**Table of density and volume per atom: crystals that contain iridium**

We calculated density and volume per atom for 10 crystals that contain iridium with SevenNet-l3i5, running SevenNet. The values follow. Mean atomic mass needs no calculation and is derived from the formula.

```
crystal,structure,density (g/cm³),volume per atom (Å³),mean atomic mass (u)
Mn6PdIr,P-6m2,10.900,11.96,79
IrSi,Pnma,12.774,14.32,110
IrRu3,P6_3/mmc,14.599,14.09,124
Ni3IrSi3Ge,R3,8.618,12.65,66
TaIr3O8,Cmmm,10.826,11.32,74
Zr2Ir,I4/mcm,10.143,20.45,125
NiIr4,R-3m,19.501,14.09,166
Al6NiRh3Ir2,Pmmm,9.421,13.42,76
NiIr3,Cu3Au type,19.348,13.63,159
Co3Ir,Cmmm,13.144,11.65,92
```

Where the mean atomic mass is higher, the volume per atom is mostly larger too. An exception is NiIr3. Its mean atomic mass, 159 u, is higher than that of IrSi, 110 u, but its volume per atom, 13.63 Å³, is smaller than the 14.32 Å³ of IrSi. Volume per atom values of 14.09 Å³ for NiIr4 and 20.45 Å³ for Zr2Ir give another exception: the volume per atom of NiIr4 is smaller, although its mean atomic mass is higher (166 u against 125 u). For IrRu3 and Zr2Ir the mean atomic masses are nearly equal, 124 u and 125 u, while the volumes per atom differ clearly, 14.09 Å³ and 20.45 Å³.